Calculated surface energy and mean nearest-neighbour distance of films with (101) faces

What follows is a table of surface energy and mean nearest-neighbour distance for 11 films with (101) faces, computed with the chgnet package at the CHGNet 0.3.0 level.

```
crystal        crystal structure    film  surface energy (J/m²)  mean nearest-neighbour distance (Å)
CrSb2(101)                I4/mcm   8.6 Å                    0.2                                 2.70
KFe2As2(101)              I4/mmm   3.6 Å                    0.7                                 2.62
Hf3Si2(101)               P4/mbm   6.4 Å                    1.6                                 2.62
NiPt(101)                 P4/mmm  17.4 Å                    1.2                                 2.62
BaFe2As2(101)             I4/mmm   7.6 Å                    0.4                                 2.53
SrCo2As2(101)             I4/mmm   7.5 Å                    0.7                                 2.48
FeNi(101)                 P4/mmm  16.5 Å                    1.1                                 2.48
LaCo2Ge2(101)             I4/mmm  11.4 Å                    0.9                                 2.46
CaFe2As2(101)             I4/mmm  11.2 Å                    0.7                                 2.45
CaCo2As2(101)             I4/mmm  11.0 Å                    0.8                                 2.43
CuO(101)                P4_2/mmc   5.0 Å                    0.4                                 1.86
```

There is no evident connection between the mean nearest-neighbour distance and the surface energy of the crystals listed here. The surface energy ranges from 0.2 J/m² for CrSb2(101) up to 1.6 J/m² for Hf3Si2(101).